## Results for crystals that contain tantalum: minimum direct gap, volume per atom, density and formation energy

The table lists the minimum direct gap, volume per atom, density and formation energy of 10 crystals that contain tantalum, as calculated at the PBEsol level with GPAW.

| crystal | structure | minimum direct gap (eV) | volume per atom (Å³) | density (g/cm³) | formation energy (eV/atom) |
|---|---|---|---|---|---|
| Ta2Se5 | Pbam | 0.365 | 28.3 | 6.4 | -0.357 |
| TaHO2 | P4/mmm | 1.360 | 14.1 | 6.3 | -1.786 |
| TaNbAs2O8 | Pm | 2.001 | 12.7 | 6.0 | -1.973 |
| TaNb2SbO10 | Pm | 2.120 | 13.8 | 5.6 | -2.398 |
| TaTlF8 | Amm2 | 2.165 | 13.7 | 6.5 | -2.577 |
| TaO2F | P4/mmm | 2.430 | 15.2 | 6.4 | -2.872 |
| TaNbBi2O8 | Pm | 2.486 | 13.9 | 8.2 | -2.047 |
| ScTaO4 | I4_1md | 3.497 | 11.8 | 6.8 | -3.221 |
| TaAlO4 | P-42_1m | 3.587 | 10.6 | 7.1 | -2.843 |
| MgHfTa2O8 | P2 | 3.896 | 11.6 | 8.3 | -3.062 |

A larger volume per atom is, in most cases, accompanied by a smaller minimum direct gap. TaO2F goes against this: its volume per atom is larger than that of TaNbAs2O8 (15.2 Å³ against 12.7 Å³), yet its minimum direct gap is larger (2.430 eV against 2.001 eV).